### Results for crystals that contain phosphorus: shear modulus, bulk modulus and density

The table lists the shear modulus, bulk modulus and density of 18 crystals that contain phosphorus, calculated with MACE-MPA-0 in MACE 0.3.16.

| crystal | shear modulus (GPa) | bulk modulus (GPa) | density (g/cm³) |
|---|---|---|---|
| In4SbAsP2 (Cm) | 21.1 | 53.70 | 5.05 |
| Al2SbP (P3m1) | 31.3 | 70.97 | 3.45 |
| Mg3Pd3P4 (P-43m) | 23.7 | 86.80 | 4.42 |
| CaMnPBr (P4/mmm) | 30.1 | 47.09 | 3.65 |
| Ta2Nb2AsP3 (Pm) | 116.1 | 209.66 | 9.30 |
| BaCa2P2 (Cmc2_1) | 20.0 | 40.32 | 3.19 |
| AlGa2As2P (C2) | 39.6 | 78.17 | 4.26 |
| VMnP2 (Pmn2_1) | 85.8 | 107.28 | 5.50 |
| Si3P2N2 (Pm) | 24.1 | 62.06 | 2.95 |
| GaNi7P2 (I4/mmm) | 72.4 | 182.99 | 7.63 |
| Ga4AsP3 (P-43m) | 42.6 | 78.96 | 4.30 |
| Li3Ag3AsP (P3m1) | 17.8 | 54.89 | 5.43 |
| CaIn2SbP (P6_3mc) | 19.5 | 41.30 | 4.81 |
| Ba2SbPO6 (Fm-3m) | 48.4 | 129.21 | 6.28 |
| Al2GaIn2As2P3 (Pm) | 32.6 | 73.70 | 4.11 |
| Al3BiAsP (Imm2) | 26.4 | 66.29 | 4.38 |
| Pt4SbP7 (R3) | 91.0 | 171.96 | 9.20 |
| AlGaIn2P4 (P-42m) | 38.1 | 80.89 | 3.95 |

The bulk modulus mostly follows the shear modulus. A crystal whose shear modulus is higher usually also has a higher bulk modulus. Al2SbP and Mg3Pd3P4 break the pattern. Al2SbP has the higher shear modulus, 31.3 GPa to 23.7 GPa, but its bulk modulus is lower, 70.97 GPa to 86.80 GPa.

Whether all of these crystals can actually be made is not settled by calculations like these. Some exist only on paper.